This page lists the band gap and elastic constant C44 of 15 crystals that contain hydrogen. I calculated all values with r2SCAN in VASP.

| crystal | band gap (eV) | C44 (GPa) |
|---|---|---|
| ZrH2 (I4/mmm) | 0.00 | 32 |
| KMgBiH6 (P3m1) | 2.84 | 7 |
| CsH (rock salt) | 2.67 | 5 |
| RbH (rock salt) | 3.32 | 7 |
| Rb2PtH6 (Fm-3m) | 4.39 | 8 |
| AgHF2 (R-3m) | 1.93 | 2 |
| YH2 (fluorite) | 0.00 | 75 |
| LaH2 (fluorite) | 0.00 | 52 |
| SrAlSnH (P3m1) | 0.86 | 32 |
| LuH2 (fluorite) | 0.00 | 88 |
| SrAlSiH (P3m1) | 0.89 | 43 |
| CoPtH6 (R-3) | 0.00 | 33 |
| Cs2PtH6 (Fm-3m) | 4.23 | 6 |
| HfH2 (I4/mmm) | 0.00 | 41 |
| Sc3GaH12 (R-3m) | 1.63 | 8 |

- Elastic constant C44 ranges from 2 GPa for AgHF2 up to 88 GPa for LuH2.
- Sorting by band gap puts the crystals roughly, but not exactly, in order of falling elastic constant C44.
- One exception is Rb2PtH6: its band gap is larger than that of AgHF2 (4.39 eV against 1.93 eV), yet its elastic constant C44 is higher (8 GPa against 2 GPa).